Listed below are the maximum shift of a host atom, maximum gap near the Fermi level and outward shift of the neighbours of 11 point defects in crystals that contain titanium, as calculated with r2SCAN+rVV10 in the unnamed plane-wave code.

```json
[
  {"crystal": "TiSnS4", "crystal structure": "P-3m1", "defect": "Ti vacancy, cell of 23 atoms", "max. shift of a host atom (Å)": 0.8, "max. gap near the Fermi level (eV)": 1.3, "mean outward shift of neighbours (Å)": 0.075},
  {"crystal": "CaTi2PbO6", "crystal structure": "P4mm", "defect": "Ca-on-Ti antisite (site 2 of 2), cell of 40 atoms", "max. shift of a host atom (Å)": 0.3, "max. gap near the Fermi level (eV)": 2.3, "mean outward shift of neighbours (Å)": 0.194},
  {"crystal": "Zr2TiSnN4Cl4", "crystal structure": "Fmm2", "defect": "Ti-on-Zr antisite, cell of 36 atoms", "max. shift of a host atom (Å)": 0.2, "max. gap near the Fermi level (eV)": 1.7, "mean outward shift of neighbours (Å)": -0.053},
  {"crystal": "TiCoSb", "crystal structure": "half-Heusler", "defect": "Co vacancy, cell of 23 atoms", "max. shift of a host atom (Å)": 0.1, "max. gap near the Fermi level (eV)": 0.7, "mean outward shift of neighbours (Å)": -0.038},
  {"crystal": "TiO2", "crystal structure": "Fd-3m", "defect": "O vacancy, cell of 23 atoms", "max. shift of a host atom (Å)": 0.2, "max. gap near the Fermi level (eV)": 2.8, "mean outward shift of neighbours (Å)": -0.122},
  {"crystal": "ZrTi2Pb3O9", "crystal structure": "Cm", "defect": "Zr-on-Pb antisite (5-fold site), cell of 30 atoms", "max. shift of a host atom (Å)": 0.6, "max. gap near the Fermi level (eV)": 2.6, "mean outward shift of neighbours (Å)": -0.157},
  {"crystal": "ZrTi3O8", "crystal structure": "P2/m", "defect": "O vacancy (site 2 of 4), cell of 47 atoms", "max. shift of a host atom (Å)": 0.3, "max. gap near the Fermi level (eV)": 2.4, "mean outward shift of neighbours (Å)": 0.284},
  {"crystal": "HfTi3O8", "crystal structure": "Immm", "defect": "Ti vacancy (site 1 of 2), cell of 35 atoms", "max. shift of a host atom (Å)": 0.6, "max. gap near the Fermi level (eV)": 2.1, "mean outward shift of neighbours (Å)": 0.290},
  {"crystal": "Zr2HfTiO8", "crystal structure": "C222", "defect": "Hf-on-Zr antisite, cell of 36 atoms", "max. shift of a host atom (Å)": 0.0, "max. gap near the Fermi level (eV)": 3.5, "mean outward shift of neighbours (Å)": -0.013},
  {"crystal": "PbTiO3", "crystal structure": "P4mm", "defect": "Pb vacancy, +2% biaxial strain in the (001) plane, cell of 39 atoms", "max. shift of a host atom (Å)": 0.1, "max. gap near the Fermi level (eV)": 2.2, "mean outward shift of neighbours (Å)": 0.090},
  {"crystal": "Ba2HfTiO6", "crystal structure": "Fm-3m", "defect": "Hf-on-Ti antisite, cell of 40 atoms", "max. shift of a host atom (Å)": 0.1, "max. gap near the Fermi level (eV)": 3.0, "mean outward shift of neighbours (Å)": 0.060}
]
```

The maximum shift of a host atom and the outward shift of the neighbours do not appear to be related in any systematic way here. The largest outward shift of the neighbours in the table is found for the Ti vacancy in HfTi3O8 (0.290 Å), and the smallest outward shift of the neighbours for the Zr-on-Pb antisite in ZrTi2Pb3O9 (-0.157 Å).